The table below lists the mean nearest-neighbour distance and surface energy of 8 films that contain titanium. I calculated all values with SevenNet-0 in SevenNet 0.13.0.

| crystal | crystal structure | film | mean nearest-neighbour distance (Å) | surface energy (J/m²) |
|---|---|---|---|---|
| HfTiSi4(001) | P2/c | 12.2 Å | 2.55 | 1.3 |
| HfTiSi2(010) | Pmc2_1 | 10.2 Å | 2.52 | 2.1 |
| Zr3Ti2N5(100) | C2/m | 14.2 Å | 2.14 | 1.6 |
| Hf2TiCN2(11-20) | P3m1 | 9.5 Å | 2.12 | 2.5 |
| TiC(10-10) | P6_3/mmc | 9.3 Å | 2.08 | 2.1 |
| Ti4CO(110) | I4_1md | 4.9 Å | 2.05 | 1.8 |
| Ti2CrN3(001) | Immm | 13.1 Å | 2.02 | 2.0 |
| TiO2(010) | Pbcn | 5.4 Å | 1.84 | 0.6 |

If I sort the table by mean nearest-neighbour distance, HfTiSi4(001) comes out on top at 2.55 Å and TiO2(010) at the bottom at 1.84 Å. The mean nearest-neighbour distance tells me little about the surface energy here. The two do not seem to be related in any clear way.